Computed outward shift of the neighbours, maximum atomic spin moment, maximum gap near the Fermi level and maximum shift of a host atom of germanium vacancies

The outward shift of the neighbours, maximum atomic spin moment, maximum gap near the Fermi level and maximum shift of a host atom of 6 germanium vacancies were determined by r2SCAN calculations in VASP and are presented below.

| crystal | crystal structure | defect | mean outward shift of neighbours (Å) | max. spin moment of an atom (μB) | max. gap near the Fermi level (eV) | max. shift of a host atom (Å) |
|---|---|---|---|---|---|---|
| SiGeO4 | P-42_1m | Ge vacancy, cell of 23 atoms | 0.09 | 0.50 | 3.4 | 0.1 |
| Ge3SnO8 | P2 | Ge vacancy (site 1 of 3), cell of 23 atoms | 0.08 | 0.64 | 1.5 | 0.2 |
| SiGe2SnO8 | P2 | Ge vacancy (site 2 of 2), cell of 23 atoms | 0.07 | 0.68 | 1.8 | 0.2 |
| GeSnO4 | Pnc2 | Ge vacancy, cell of 23 atoms | 0.09 | 0.66 | 1.4 | 0.3 |
| TiGeO4 | P-42_1m | Ge vacancy, cell of 23 atoms | 0.17 | 0.85 | 1.5 | 0.6 |
| HfGeO4 | Cmmm | Ge vacancy, cell of 23 atoms | 0.29 | 0.94 | 2.8 | 0.7 |

The largest outward shift of the neighbours in the table, 0.29 Å, belongs to the Ge vacancy in HfGeO4, and the smallest, 0.07 Å, to the Ge vacancy in SiGe2SnO8. A larger outward shift of the neighbours is, for the most part, accompanied by a larger maximum shift of a host atom.

This tendency is not without exceptions. Although the Ge vacancy in SiGeO4 has the larger outward shift of the neighbours (0.09 Å against 0.08 Å for the Ge vacancy in Ge3SnO8), its maximum shift of a host atom of 0.1 Å is smaller than that of the Ge vacancy in Ge3SnO8, 0.2 Å. The 3 crystals that contain tin have a mean outward shift of the neighbours of 0.08 Å, compared with 0.18 Å for the remaining entries.